### On the volume per atom, band gap on the k-point mesh, formation energy and maximum atomic spin moment of crystals that contain oxygen

PBE+U calculations in VASP give the volume per atom, band gap on the k-point mesh, formation energy and maximum atomic spin moment shown below for 13 crystals that contain oxygen. A gap below 0.1 eV counts as zero.

| crystal | structure | volume per atom (Å³) | gap on the k-point mesh (eV) | formation energy (eV/atom) | max. spin moment of an atom (μB) |
|---|---|---|---|---|---|
| MnTl4O4 | P-1 | 20.34 | 0.45 | -1.05 | 4.49 |
| TlFe3O4 | I4/m | 14.09 | 0.85 | -1.27 | 3.76 |
| VFePt2O6 | C2/c | 11.55 | 0.00 | -1.37 | 4.21 |
| Mn6CoSbO12 | P1 | 10.81 | 0.00 | -1.83 | 4.01 |
| Co2WMoO8 | C2/m | 13.85 | 2.49 | -1.83 | 2.74 |
| Mn8TlO13 | R-3 | 11.69 | 0.00 | -1.86 | 4.04 |
| VFeSbO6 | P4_2nm | 11.06 | 1.59 | -2.06 | 4.32 |
| BaV2NiO7 | Pmmn | 15.18 | 0.00 | -2.25 | 1.79 |
| CaFeReO6 | Pc | 12.46 | 1.25 | -2.26 | 4.30 |
| Sr6MnRu2O12 | C2/m | 14.19 | 0.00 | -2.59 | 3.77 |
| Ca6ScCo3O12 | R32 | 11.51 | 1.67 | -2.71 | 0.00 |
| CaLaV2O6 | P2_1 | 11.88 | 0.00 | -3.10 | 1.62 |
| Ba6Gd2Al4O15 | C2 | 16.33 | 3.98 | -3.42 | 6.84 |

The largest volume per atom belongs to MnTl4O4 (20.34 Å³), the smallest to Mn6CoSbO12 (10.81 Å³). Here the maximum atomic spin moment and the volume per atom are not clearly related. Mean volume per atom: 15.37 Å³ for the 3 crystals that contain thallium, 12.88 Å³ for the others.